# Table of change in volume per atom, density of states near the Fermi level and distance to the site's neighbours for point defects in crystals that contain zirconium

This entry collects change in volume per atom, density of states near the Fermi level and distance to the site's neighbours of 16 point defects in crystals that contain zirconium, each obtained with PBEsol in GPAW.

```
crystal     crystal structure                                            defect  change in volume (%)  DOS within 0.4 eV of the Fermi level (states/eV per atom)  mean distance to neighbours (Å)
ZrHfN2                   Pmma                                             25% W                -2.190                                                      0.326                            2.198
Zr3NbC4                  R-3m                        Ta-doped, cell of 32 atoms                -0.950                                                      0.252                            2.258
Zr3Ga2                 P4/mbm                        Si-doped, cell of 30 atoms                -0.552                                                      0.997                            2.771
ZrMoCS                  P-6m2                                             25% P                -0.401                                                      0.474                            2.527
ZrNb2             cubic Laves                                            25% Hf                -0.299                                                      1.549                            3.242
ScZrGa2Ge2               Amm2                        Hf-doped, cell of 36 atoms                 0.001                                                      0.409                            2.946
ZrHf2TiN4                Cmmm                                             25% O                 0.275                                                      0.375                            2.291
Zr2Si                  I4/mcm                        Zn-doped, cell of 24 atoms                 0.373                                                      0.678                            2.785
Zr2TiPdSi4                 Pm                                          6.25% Ga                 0.394                                                      0.570                            2.689
ZrHf2C2N                 P3m1  25% Sn, +2.4% biaxial strain in the (0001) plane                 0.438                                                      0.227                            2.383
ZrHfMo4                 F-43m                                             25% W                 0.502                                                      0.564                            2.667
Zr2SiGe                Pmn2_1                                            25% Ga                 0.937                                                      0.340                            2.768
ZrHg3              Cu3Au type                        Sn-doped, cell of 32 atoms                 1.473                                                      0.641                            3.175
ZrTiSi2                Pmn2_1                                            25% Ge                 1.654                                                      0.368                            2.671
Zr2SeC                   R-3m                        Pb-doped, cell of 28 atoms                 2.330                                                      0.300                            2.496
ZrHf2C3                 P-3m1                        Cl-doped, cell of 24 atoms                 2.968                                                      0.187                            2.496
```

The distances to the site's neighbours span 2.198 Å (ZrHfN2 with 25% W) to 3.242 Å (ZrNb2 with 25% Hf). As a rule, though not strictly, distances to the site's neighbours and densities of states near the Fermi level rise together in this table. The tendency does not hold for Zr2SiGe with 25% Ga and ZrMoCS with 25% P. With a larger distance to the site's neighbours (2.768 Å against 2.527 Å), Zr2SiGe with 25% Ga still has a lower density of states near the Fermi level (0.340 states/eV per atom against 0.474 states/eV per atom). Si-doped Zr3Ga2 and Zr2SiGe with 25% Ga have nearly the same distance to the site's neighbours (2.771 Å and 2.768 Å) but clearly different densities of states near the Fermi level (0.997 states/eV per atom and 0.340 states/eV per atom).